**Table of surface energy and mean nearest-neighbour distance for films that contain arsenic**

The table lists the surface energy and mean nearest-neighbour distance of 18 films that contain arsenic, calculated with PET-OMat-S in UPET 0.3.1.

\begin{tabular}{lrrrr}
\hline
crystal & crystal structure & film & surface energy (J/m²) & mean nearest-neighbour distance (Å) \\
\hline
Nb2AsP(010) & Imm2 & 5.1 Å & 2.356 & 2.52 \\
Ta2AsP(100) & Imm2 & 6.7 Å & 2.291 & 2.49 \\
TaNbAsP(010) & Imm2 & 3.4 Å & 1.801 & 2.46 \\
CaFe2As2(101) & I4/mmm & 7.3 Å & 1.039 & 2.45 \\
BaNbMnAs2(100) & I-4m2 & 6.0 Å & 1.035 & 2.68 \\
LaRh2As2(100) & P4/nmm & 6.5 Å & 0.936 & 2.58 \\
NiAs2(010) & Pnnm & 14.4 Å & 0.911 & 2.35 \\
NbAs2(110) & I4/mmm & 7.2 Å & 0.721 & 2.66 \\
AlGa2As2P(100) & I-4m2 & 5.9 Å & 0.697 & 2.42 \\
Al4GaSb2As3(11-20) & R3m & 6.3 Å & 0.592 & 2.51 \\
Mn2AgPdAs2(001) & P-4m2 & 13.0 Å & 0.543 & 2.68 \\
Ag3As(0001) & P6\_3/mmc & 4.8 Å & 0.529 & 2.89 \\
Ga4InAs5(11-20) & R3m & 8.1 Å & 0.488 & 2.49 \\
Al3GaBiAs3(11-20) & R3m & 8.3 Å & 0.477 & 2.51 \\
ZnAs(001) & Pbca & 7.6 Å & 0.372 & 2.45 \\
GaAs(001) & Pa-3 & 3.5 Å & 0.250 & 2.43 \\
Rb3As(0001) & P6\_3/mmc & 21.8 Å & 0.145 & 3.60 \\
AlGaAsN(11-20) & P3m1 & 10.6 Å & -0.230 & 2.05 \\
\hline
\end{tabular}

The mean nearest-neighbour distance does not follow the surface energy in any clear way. In the table, AlGaAsN(11-20) has the smallest mean nearest-neighbour distance, 2.05 Å, and Rb3As(0001) the largest, 3.60 Å.